### Table of defect formation energy and gap between filled and empty levels for sulfur vacancies

PBEsol calculations in Quantum ESPRESSO 7.5 gave the defect formation energy and gap between filled and empty levels listed here for 10 sulfur vacancies.

```
crystal	crystal structure	defect	defect formation energy (eV)	gap between filled and empty levels (eV)
PdSeS	P2_12_12_1	S vacancy, cell of 23 atoms	1.78	0.00
CdS	wurtzite	S vacancy, cell of 35 atoms	1.52	1.66
Cd2HgS3	P3m1	S vacancy (site 4 of 6), cell of 35 atoms	2.10	0.50
Cd5Te2SeS2	R3m	S vacancy (site 2 of 2), cell of 29 atoms	2.76	0.45
W4S3O5	–	S vacancy (site 1 of 2), sheet, cell of 35 atoms	2.64	0.86
Ni3Pb2S2	R-3m	S vacancy, cell of 27 atoms	2.79	0.00
Cd5HgS6	Cm	S vacancy (site 3 of 6), cell of 23 atoms	2.65	1.13
SnPb4TeS4	R3m	S vacancy (site 4 of 4), cell of 29 atoms	2.00	0.10
ZnS	wurtzite	S vacancy, cell of 35 atoms	2.12	1.98
Cd4PbS5	C2/m	S vacancy (next to 4 Cd and 2 Pb), cell of 29 atoms	2.42	0.17
```

Sorting by defect formation energy gave no clear order in gap between filled and empty levels.